For 8 crystals of space group R3m, the elastic constant C12, Young's modulus and formation energy were calculated with WC using SIESTA, and the results are given in the following table.

| crystal | C12 (GPa) | Young's modulus (GPa) | formation energy (eV/atom) |
|---|---|---|---|
| Zn2AsI | 35.5 | 40.7 | -0.24 |
| GePb2C | 40.5 | 53.3 | 1.04 |
| Zn3Cd2Se2S3 | 45.6 | 54.2 | -0.63 |
| Al2SbAs | 37.9 | 85.0 | -0.28 |
| GeTe | 26.1 | 91.9 | -0.12 |
| ZnAlPSe | 48.5 | 95.6 | -0.59 |
| Al2AsP | 49.3 | 106.8 | -0.53 |
| MgGeN2 | 88.6 | 162.7 | -0.57 |

The elastic constant C12 ranged from 26.1 GPa for GeTe to 88.6 GPa for MgGeN2. A higher Young's modulus was usually found in the crystals whose elastic constant C12 was higher. Compared with GeTe, GePb2C had a higher elastic constant C12, 40.5 GPa against 26.1 GPa, and yet a lower Young's modulus, 53.3 GPa against 91.9 GPa, contrary to the tendency.